In SIESTA, we ran optB88-vdW calculations on 9 crystals that contain sodium. The table holds the resulting mean nearest-neighbour distance, band gap and formation energy. The mean atomic mass follows from the formula of each crystal, so it is not a calculated result.

```
crystal             mean nearest-neighbour distance (Å)  band gap (eV)  mean atomic mass (u)  formation energy (eV/atom)
Na2In (I4/mcm)                                    3.221            0.0                 53.60                       -0.12
Na6ZnGe2 (C2/m)                                   2.847            0.0                 38.73                       -0.17
Na2Au (I4/mcm)                                    2.991            0.0                 80.98                       -0.32
Na2AuSb (Cmcm)                                    2.928            0.5                 91.18                       -0.48
Na2AuAs (Cmcm)                                    2.765            0.5                 79.47                       -0.53
NaMn2InSe4 (I-42m)                                2.581            1.4                 70.45                       -0.64
Na5Ag3O4 (I4/mmm)                                 2.194            0.3                 41.88                       -1.09
Na4WMoO8 (F-43m)                                  1.970            4.2                 35.70                       -2.42
NaLiTaNbO6 (C2)                                   2.011            3.7                 39.98                       -2.85
```

On the whole, the formation energy rises with the mean nearest-neighbour distance: where the mean nearest-neighbour distance is larger, the formation energy is mostly higher too. Na2Au and Na6ZnGe2 go against this tendency. The mean nearest-neighbour distance is 2.991 Å for Na2Au and 2.847 Å for Na6ZnGe2, so it is larger for Na2Au, but the formation energy of Na2Au is lower: -0.32 eV/atom compared with -0.17 eV/atom. The formation energy ranges from -2.85 eV/atom for NaLiTaNbO6 to -0.12 eV/atom for Na2In.